The band gap and maximum zone-centre phonon frequency without LO shift listed here for 11 crystals that contain nitrogen are calculated values (GFN1-xTB, tblite 0.8.0). The mean atomic mass is given by the formula rather than calculated.

| crystal | band gap (eV) | mean atomic mass (u) | max. phonon at Γ, no LO shift (cm⁻¹) |
|---|---|---|---|
| BN (wurtzite) | 9.658 | 12 | 1034.05 |
| BN (P-6m2) | 3.972 | 12 | 1254.72 |
| B4AsN3 (P-43m) | 3.788 | 20 | 1085.58 |
| B3PN2 (I-4m2) | 3.237 | 15 | 988.89 |
| Si5PbN8 (F-43m) | 2.843 | 33 | 833.43 |
| HfSi5N8 (F-43m) | 2.353 | 31 | 888.68 |
| TiSi4GeN8 (I-4) | 1.364 | 25 | 798.58 |
| InB3As2N2 (P3m1) | 0.000 | 41 | 869.82 |
| GaB5As2N4 (P3m1) | 0.000 | 27 | 1076.02 |
| GaB5AsN5 (P3m1) | 0.000 | 22 | 984.74 |
| B2AsN (R3m) | 0.000 | 28 | 934.31 |

The 5 crystals that contain arsenic have a mean band gap of 0.758 eV, the others one of 3.905 eV. On the whole, the band gap is smaller for crystals whose mean atomic mass is higher. The tendency fails for Si5PbN8 compared with GaB5AsN5. Its mean atomic mass is higher (33 u against 22 u), but its band gap is larger (2.843 eV against 0.000 eV).